### Films with (111) faces: calculated work function and density of states near the Fermi level

Calculations with LDA in CP2K 2026.2 have given us the work function and density of states near the Fermi level of 9 films with (111) faces, which are set out in the table below. Before these calculations, the crystal structures had been relaxed with PBEsol.

| crystal | crystal structure | film | work function (eV) | DOS within 0.2 eV of the Fermi level (states/eV per atom) |
|---|---|---|---|---|
| Cr(111) | – | 11 Å, Cr at the surface | 3.6 | 1.012 |
| LaIn3(111) | Cu3Au type | 5.4 Å | 3.7 | 0.544 |
| MnCr6(111) | – | 11 Å, Mn at the surface | 3.8 | 0.847 |
| Sc3In(111) | Cu3Au type | 7.7 Å | 4.0 | 1.659 |
| NiSi2(111) | fluorite | 9.3 Å | 4.6 | 0.354 |
| Fe3Ge(111) | Cu3Au type | 4.1 Å | 4.6 | 1.149 |
| AlFe3(111) | Cu3Au type | 4.2 Å | 4.9 | 1.106 |
| FeNi3(111) | Cu3Au type | 4.0 Å | 5.1 | 1.220 |
| CoSi2(111) | fluorite | 15.3 Å | 5.3 | 0.468 |

The density of states near the Fermi level ranges from 0.354 states/eV per atom for NiSi2(111) up to 1.659 states/eV per atom for Sc3In(111). No consistent trend links the work function to the density of states near the Fermi level across these crystals.